Calculations with PBE0@PBE, performed in GPAW 26.7.0, yield the maximum gap near the Fermi level and maximum atomic spin moment of the 6 point defects in crystals that contain zirconium listed below. All calculations use structures relaxed beforehand with PBEsol.

| crystal | crystal structure | defect | max. gap near the Fermi level (eV) | max. spin moment of an atom (μB) |
|---|---|---|---|---|
| Zr3Si3N8 | R3 | N vacancy (next to 1 Si), cell of 27 atoms | 1.80 | 0.196 |
| ZrO2 | I4_1/amd | Zr vacancy, cell of 29 atoms | 3.56 | 0.379 |
| Zr2HfSiO8 | I-4 | Zr vacancy (4-fold site), cell of 23 atoms | 4.04 | 0.399 |
| ZrHfO4 | P2_1/m | Hf vacancy, cell of 23 atoms | 3.38 | 0.412 |
| ZrHf3O8 | Amm2 | Hf vacancy (site 1 of 2), cell of 23 atoms | 3.37 | 0.414 |
| Zr3HfO8 | Amm2 | Zr vacancy (site 2 of 2), cell of 23 atoms | 3.30 | 0.416 |

The maximum gap near the Fermi level gives no reliable indication of the maximum atomic spin moment in this set. The largest maximum atomic spin moment in the table belongs to the Zr vacancy in Zr3HfO8, with 0.416 μB, and the smallest to the N vacancy in Zr3Si3N8, with 0.196 μB.